Crystals of space group Ama2: calculated band gaps

Using GPAW 26.7.0 with r2SCAN, we calculated the band gaps of 6 crystals of space group Ama2, and the results are collected in the table. Prior to these calculations, PBE was used to relax the structures. The mean atomic mass needs no calculation beyond the formula itself.

| crystal | band gap (eV) | mean atomic mass (u) |
|---|---|---|
| Nb2VSn | 0.0 | 89 |
| LiGaSe2 | 0.7 | 59 |
| SnPb2Te4 | 0.8 | 149 |
| SnPb2Se4 | 1.6 | 121 |
| SnPb2S4 | 2.0 | 94 |
| SrAlInS4 | 3.2 | 51 |

Comparing mean atomic mass with band gap across the entries reveals no clear pattern. For SnPb2S4 2.0 eV, SnPb2Se4 1.6 eV, SnPb2Te4 0.8 eV, where one element moves down its group, the band gap goes down at every step.